Calculated density of states near the Fermi level and Fermi velocity of crystals of two elements

Calculated values of density of states near the Fermi level and Fermi velocity are given below for 6 crystals of two elements. All were obtained with LDA+SOC using FLEUR. The calculations were performed on structures previously relaxed at the r2SCAN level.

| crystal | DOS within 0.2 eV of the Fermi level (states/eV per atom) | mean Fermi velocity (×10⁵ m/s) |
|---|---|---|
| VS (NiAs type) | 0.78 | 3.4 |
| NiS (NiAs type) | 0.66 | 3.4 |
| NbS (NiAs type) | 0.68 | 5.1 |
| PtB (P6_3/mmc) | 0.35 | 5.6 |
| TaS (NiAs type) | 0.62 | 5.6 |
| Zn2Sn (antifluorite) | 0.29 | 10.8 |

The density of states near the Fermi level ranges from 0.29 states/eV per atom for Zn2Sn to 0.78 states/eV per atom for VS. The density of states near the Fermi level is mostly lower where the Fermi velocity is higher.

Against this trend, the density of states near the Fermi level of NbS (0.68 states/eV per atom) is higher than that of NiS (0.66 states/eV per atom), even though the Fermi velocity of NbS (5.1 ×10⁵ m/s) is higher than that of NiS (3.4 ×10⁵ m/s). A steady fall of the density of states near the Fermi level is observed down the group in the series VS 0.78 states/eV per atom, NbS 0.68 states/eV per atom, TaS 0.62 states/eV per atom, in which only one element is changed.